## Calculated mean nearest-neighbour distance, minimum direct gap and density of crystals that contain zirconium

For 13 crystals that contain zirconium we compute the mean nearest-neighbour distance, minimum direct gap and density with PBE, using VASP, and collect the results in the table below.

| crystal | structure | mean nearest-neighbour distance (Å) | minimum direct gap (eV) | density (g/cm³) |
|---|---|---|---|---|
| Li5ZrP3 | C2/c | 2.54 | 0.94 | 2.26 |
| Li2ZrN2 | P-3m1 | 2.12 | 2.38 | 4.32 |
| MgZrO3 | Cm | 2.03 | 3.07 | 4.40 |
| ZrSi2GeO8 | I-4 | 1.73 | 2.23 | 4.92 |
| NaLaZrTiO6 | P2/m | 2.11 | 2.35 | 5.12 |
| SrZrAl2O6 | I-42m | 2.00 | 2.85 | 5.23 |
| LaZr2CuO6 | P4/mmm | 2.22 | 1.14 | 5.71 |
| Ba2SrZr3O9 | Pmm2 | 2.26 | 3.46 | 5.76 |
| ZrSiGe4N8 | C2/m | 1.94 | 0.75 | 5.81 |
| BaZr2SnO6 | I-42m | 2.24 | 2.75 | 6.05 |
| ZrHfGe2O6 | P4/mmm | 2.22 | 1.42 | 6.09 |
| Sr2ZrHfO6 | P4/m | 2.20 | 3.65 | 6.37 |
| ZrSn3O8 | P2 | 2.06 | 2.18 | 6.38 |

In this table the density and the mean nearest-neighbour distance show no clear relation. Among these crystals, Li5ZrP3 has the largest mean nearest-neighbour distance, 2.54 Å, and ZrSi2GeO8 the smallest, 1.73 Å.